### Computed Fermi velocity and density of states near the Fermi level of crystals with the fcc structure

The table below lists 7 crystals with the fcc structure with their Fermi velocity and density of states near the Fermi level, all calculated with LDA in SIESTA. All calculations start from structures relaxed with PBEsol.

| crystal | mean Fermi velocity (×10⁵ m/s) | DOS within 0.2 eV of the Fermi level (states/eV per atom) |
|---|---|---|
| Sn | 15.611 | 0.51 |
| Al | 15.128 | 0.39 |
| Ir | 8.138 | 0.89 |
| Ru | 6.943 | 1.06 |
| Rh | 6.226 | 1.28 |
| Fe | 3.808 | 1.60 |
| Co | 3.541 | 1.22 |

For the density of states near the Fermi level, the range runs from 0.39 states/eV per atom for Al up to 1.60 states/eV per atom for Fe. There is a tendency for a higher density of states near the Fermi level to come with a lower Fermi velocity, with some exceptions. One exception is Sn compared with Al: Sn has the higher density of states near the Fermi level of the two (0.51 states/eV per atom against 0.39 states/eV per atom), yet its Fermi velocity is higher (15.611 ×10⁵ m/s against 15.128 ×10⁵ m/s).